Calculated values of the density of states near the Fermi level and defect formation energy are reported here for 12 point defects in crystals that contain titanium. All calculations used LDA as implemented in CP2K 2026.2.

| crystal | crystal structure | defect | DOS within 0.4 eV of the Fermi level (states/eV per atom) | defect formation energy (eV) |
|---|---|---|---|---|
| TiSe2 | CdI2 type | Se vacancy, cell of 26 atoms | 0.4 | 0.5 |
| TiMoTe4 | P-6m2 | F interstitial, +1.5% biaxial strain in the (0001) plane, cell of 25 atoms | 0.4 | -3.2 |
| TiNiSi2 | P4/mmm | Ni vacancy, cell of 31 atoms | 0.5 | 1.0 |
| TiSb2 | I4/mcm | Ti interstitial, cell of 25 atoms | 0.6 | 3.0 |
| ZrTiN2 | R-3m | Ti vacancy, cell of 27 atoms | 0.3 | 3.9 |
| YTi2Ga4 | I4/mmm | H interstitial, cell of 29 atoms | 0.7 | -0.6 |
| TiSnSe4 | P-3m1 | Sn-on-Ti antisite, cell of 24 atoms | 0.3 | 2.8 |
| ZrTiSe4 | P2/m | Se vacancy (next to 2 Ti and 1 Zr), cell of 23 atoms | 0.3 | 2.0 |
| Ti4AlGeC2 | P-6m2 | Al vacancy, −1.2% biaxial strain in the (0001) plane, cell of 31 atoms | 0.5 | 3.2 |
| TiMoSe4 | P-6m2 | Se vacancy (next to 3 Ti), cell of 23 atoms | 0.3 | 1.6 |
| TiSnTe4 | P2/m | Ti-on-Sn antisite, cell of 24 atoms | 0.5 | -1.7 |
| TiVS4 | P-3m1 | Ti vacancy, −2.4% biaxial strain in the (0001) plane, cell of 23 atoms | 0.6 | 7.1 |

Within this set, the defect formation energy shows no consistent dependence on the density of states near the Fermi level. The defect formation energy ranges from -3.2 eV for the F interstitial in TiMoTe4 to 7.1 eV for the Ti vacancy in TiVS4.

Each defect is taken to be neutral, and the reference for exchanged atoms is the pure elements.